For 13 point defects in crystals that contain gallium, the outward shift of the neighbours, defect formation energy and maximum shift of a host atom were calculated with r2SCAN+D3(BJ)-ATM, using the unnamed plane-wave code. The results are given in the following table.

| crystal | crystal structure | defect | mean outward shift of neighbours (Å) | defect formation energy (eV) | max. shift of a host atom (Å) |
|---|---|---|---|---|---|
| GaIn5Sb2P4 | C222 | Sb-on-In antisite (site 1 of 3), cell of 24 atoms | 0.11 | 2.076 | 0.208 |
| MgGa2GeN4 | I-4 | Ge-on-Ga antisite (site 1 of 2), cell of 40 atoms | -0.06 | 2.520 | 0.059 |
| Al3GaO6 | Cm | O vacancy (site 2 of 6), cell of 39 atoms | -0.06 | 6.870 | 0.147 |
| GaInAs2 | R3m | As-on-In antisite, cell of 28 atoms | -0.01 | 1.965 | 0.123 |
| ScGaIn2O6 | R3 | Ga-on-In antisite (site 2 of 2), cell of 40 atoms | -0.12 | -0.171 | 0.160 |
| GaCuSiSe4 | I-4 | Si vacancy, cell of 34 atoms | -0.48 | 2.793 | 0.773 |
| Ga3InCu4O8 | P2/m | In-on-Ga antisite (site 2 of 3), cell of 32 atoms | 0.13 | 1.297 | 0.146 |
| Ga3InSb4 | Amm2 | Sb vacancy (next to 4 Ga), cell of 31 atoms | -0.07 | 3.530 | 0.580 |
| Al2Ga2SnO8 | C2/m | O vacancy (site 3 of 4), cell of 38 atoms | -0.18 | 6.393 | 0.179 |
| Ga8Se5S3 | P3m1 | Se vacancy (site 5 of 5), cell of 47 atoms | -0.35 | 3.009 | 0.353 |
| Ga3InSeS3 | P3m1 | Se vacancy, cell of 31 atoms | -0.18 | 3.034 | 0.186 |
| Ga4B2SbP5 | P3m1 | Ga vacancy (site 1 of 4), cell of 35 atoms | -0.29 | 2.597 | 0.308 |
| AlGaInSb3 | Imm2 | In-on-Ga antisite, cell of 30 atoms | 0.14 | -0.036 | 0.146 |

Crystals with a larger outward shift of the neighbours generally had a smaller maximum shift of a host atom. A comparison of the Sb-on-In antisite in GaIn5Sb2P4 and the Ga-on-In antisite in ScGaIn2O6 gave a contrary result: the Sb-on-In antisite in GaIn5Sb2P4 had a larger outward shift of the neighbours (0.11 Å, against -0.12 Å for the Ga-on-In antisite in ScGaIn2O6), but its maximum shift of a host atom was larger (0.208 Å, against 0.160 Å). Separating the 3 crystals that contain selenium from the others gave a mean maximum shift of a host atom of 0.437 Å for the former and 0.206 Å for the latter. The defects carried no charge, and their energies were referenced to the pure elements as the source and sink of atoms.